This table holds calculated substitution energy and maximum gap near the Fermi level for 10 phosphorus-doped crystals. The method is PBEsol, the program Quantum ESPRESSO 7.5.

| crystal | crystal structure | defect | substitution energy (eV) | max. gap near the Fermi level (eV) |
|---|---|---|---|---|
| BN | wurtzite | P-doped, cell of 48 atoms | 6.6 | 4.278 |
| ZnO | P4_2/mnm | P-doped, cell of 32 atoms | 4.8 | 0.293 |
| ZnS | wurtzite | P-doped, cell of 36 atoms | 2.5 | 1.950 |
| La2O3 | P-3m1 | P-doped, +1.5% biaxial strain in the (0001) plane, cell of 30 atoms | 5.6 | 2.258 |
| AlAgO2 | P6_3/mmc | P-doped, cell of 32 atoms | 6.1 | 0.310 |
| HfTi3O8 | C222 | P-doped, cell of 36 atoms | 7.0 | 0.987 |
| AlGa2SbAs2 | Pmn2_1 | P-doped, cell of 24 atoms | -0.6 | 0.416 |
| Si3SnC4 | P-43m | P-doped, cell of 32 atoms | -1.4 | 1.384 |
| LaScTa2O8 | Cm | P-doped, cell of 24 atoms | 6.0 | 1.439 |
| Al2Ga2SbAs3 | C2 | P-doped, cell of 32 atoms | -0.2 | 0.769 |

The maximum gap near the Fermi level ranges from 0.293 eV for P-doped ZnO to 4.278 eV for P-doped BN. Across this table, maximum gap near the Fermi level and substitution energy are not clearly related. Averaged over the 3 crystals that contain aluminium, the maximum gap near the Fermi level is 0.498 eV, against 1.798 eV for the others. Defect energies are for neutral defects, with atoms exchanged with the pure elements.